For 11 crystals that contain barium, the band gaps were calculated with rev-vdW-DF2 using Quantum ESPRESSO. The results are given in the table. The mean atomic mass in the table is determined by the composition alone and is not an output of the calculations.

| crystal | band gap (eV) | mean atomic mass (u) |
|---|---|---|
| BaTl2O2 (R-3m) | 1.580 | 115.62 |
| BaIBr (P3m1) | 3.790 | 114.71 |
| BaSrTl4O4 (P2/m) | 1.429 | 110.65 |
| Ba2N (R-3m) | 0.000 | 96.22 |
| BaPbO2 (Pma2) | 1.751 | 94.13 |
| BaSnBr2O2 (P4mm) | 0.000 | 74.64 |
| BaSnO2 (Pma2) | 1.760 | 72.01 |
| BaSnCO (P3m1) | 0.000 | 71.01 |
| BaSn2O3 (P4/nmm) | 0.000 | 70.46 |
| BaPb2C2O6F2 (R-3m) | 4.160 | 54.60 |
| BaLiF3 (cubic perovskite) | 6.687 | 40.25 |

The mean band gap is 0.440 eV over the 4 entries that contain tin and 2.771 eV over all other entries. The band gap and the mean atomic mass show no systematic relation here.